Listed below are 18 sulfur-doped crystals, each with its change in volume per atom and distance to the site's neighbours as calculated with PET-OMAD-S+D3(BJ) in UPET.

```
crystal	crystal structure	defect	change in volume (%)	mean distance to neighbours (Å)
AlBAs2	R3m	S-doped, cell of 28 atoms	-1.4	1.96
MgSiAs2	I-42d	S-doped, cell of 32 atoms	-1.0	2.42
WMoSe4	P-6m2	S-doped, cell of 24 atoms	-0.7	2.39
MoTeSe	P-3m1	S-doped, cell of 24 atoms	-0.7	2.40
Sb4Te3Se3	P-1	S-doped, cell of 30 atoms	-0.7	2.90
WMo2Se6	Cm	S-doped, cell of 27 atoms	-0.6	2.39
GaIn2As3	I-4m2	S-doped, cell of 30 atoms	-0.4	2.54
TaP	I4_1md	S-doped, cell of 36 atoms	-0.2	2.49
AlP	zinc blende	S-doped, cell of 54 atoms	-0.2	2.41
GaB3P2N2	Cm	S-doped, cell of 32 atoms	-0.2	1.89
Pt2NCl	P-4m2	S-doped, cell of 32 atoms	-0.1	2.32
GaInP2	R3m	S-doped, cell of 28 atoms	0.0	2.20
Ga5InSb4As2	P3m1	S-doped, cell of 36 atoms	0.0	2.52
Al3Ga2InAs3P3	Cm	S-doped, cell of 36 atoms	0.0	2.47
Ga3As2P	P3m1	S-doped, cell of 24 atoms	0.4	2.45
Sc7AlN8	C2/m	S-doped, cell of 32 atoms	3.2	2.37
Bi2SiO5	Cmc2_1	S-doped, cell of 32 atoms	3.4	2.05
BN	wurtzite	S-doped, cell of 36 atoms	4.4	1.79
```

At the top of the range in distance to the site's neighbours stands S-doped Sb4Te3Se3 with 2.90 Å, while S-doped BN, with 1.79 Å, sits at the bottom. Within this set, knowing the distance to the site's neighbours gives no clear indication of the change in volume per atom. For S-doped MoTeSe and S-doped Sc7AlN8, the distance to the site's neighbours is close (2.40 Å and 2.37 Å), whereas the change in volume per atom is not (−0.7 % and 3.2 %). Splitting the table, the 3 crystals that contain boron average 1.88 Å in distance to the site's neighbours, and the rest 2.42 Å.